Ionisation energy, electron affinity and band gap: calculated values for films that contain bismuth

The table lists the ionisation energy, electron affinity and band gap of 7 films that contain bismuth, calculated with PBE+D3(BJ) in GPAW 26.7.0. All calculations used structures previously relaxed with PBEsol.

<table>
<tr><th>crystal</th><th>crystal structure</th><th>film</th><th>ionisation energy (eV)</th><th>electron affinity (eV)</th><th>band gap (eV)</th></tr>
<tr><td>BiP(11-20)</td><td>R3m</td><td>10.2 Å</td><td>4.324</td><td>3.993</td><td>0.3</td></tr>
<tr><td>ZnSnBi2(11-20)</td><td>R3m</td><td>4.6 Å</td><td>4.237</td><td>3.862</td><td>0.4</td></tr>
<tr><td>GaInBiSb(11-20)</td><td>R3m</td><td>9.1 Å</td><td>4.332</td><td>3.878</td><td>0.5</td></tr>
<tr><td>NaBiS2(11-20)</td><td>R-3m</td><td>6.0 Å</td><td>4.489</td><td>3.970</td><td>0.5</td></tr>
<tr><td>CdSnBiSb(11-20)</td><td>R3m</td><td>4.7 Å</td><td>4.518</td><td>3.898</td><td>0.6</td></tr>
<tr><td>BiSb3Te5Se(010)</td><td>Cm</td><td>8.5 Å</td><td>4.544</td><td>3.768</td><td>0.8</td></tr>
<tr><td>SrBiSbO6(11-20)</td><td>P312</td><td>10.9 Å</td><td>6.974</td><td>5.882</td><td>1.1</td></tr>
</table>

Crystals with a larger band gap tend to have a higher ionisation energy. Compare ZnSnBi2(11-20) (band gap 0.4 eV, ionisation energy 4.237 eV) with BiP(11-20) (band gap 0.3 eV, ionisation energy 4.324 eV). The band gap is larger for ZnSnBi2(11-20), but the ionisation energy is lower, contrary to the tendency. The 4 crystals that contain antimony have a mean band gap of 0.8 eV. For the others the mean is 0.4 eV.